**Calculated densities of states near the Fermi level for crystals that contain titanium**

Listed are 15 crystals that contain titanium with their densities of states near the Fermi level, as calculated with BLYP in Quantum ESPRESSO. Before the calculations, each structure was relaxed with PBE. Mean atomic masses follow from the chemical formulas and are not results of the calculations.

| crystal | structure | mean atomic mass (u) | DOS within 0.2 eV of the Fermi level (states/eV per atom) |
|---|---|---|---|
| TiAl2 | Fddd | 33.9 | 1.227 |
| TiAl2Ag | P3m1 | 52.4 | 0.955 |
| TiCo6W | P4/mmm | 73.2 | 0.884 |
| Ti3Co3Si2Ge | P-6 | 49.9 | 0.818 |
| Ti3Ir3Si2Ge | P-6 | 94.3 | 0.755 |
| HfTi2VSi4 | Pmmm | 54.7 | 0.611 |
| Ti2NbVSi4 | Pmmm | 44.0 | 0.562 |
| Ti3WSi4 | Pmm2 | 55.0 | 0.524 |
| TiN | rock salt | 30.9 | 0.439 |
| Zr2HfTiN4 | P4mm | 58.1 | 0.388 |
| TiGe2 | Fddd | 64.4 | 0.380 |
| TiSi2 | Fddd | 34.7 | 0.377 |
| TiSi | Pnma | 38.0 | 0.322 |
| TiAlBi2O6 | P4/mmm | 58.9 | 0.304 |
| Sr2TiNbO6 | P4/mmm | 41.2 | 0.210 |

The density of states near the Fermi level varies without clear regard to the mean atomic mass. TiAl2 has the highest density of states near the Fermi level in the table, 1.227 states/eV per atom. The lowest density of states near the Fermi level, 0.210 states/eV per atom, belongs to Sr2TiNbO6. The 3 crystals that contain aluminium have a mean density of states near the Fermi level of 0.829 states/eV per atom, the others one of 0.522 states/eV per atom.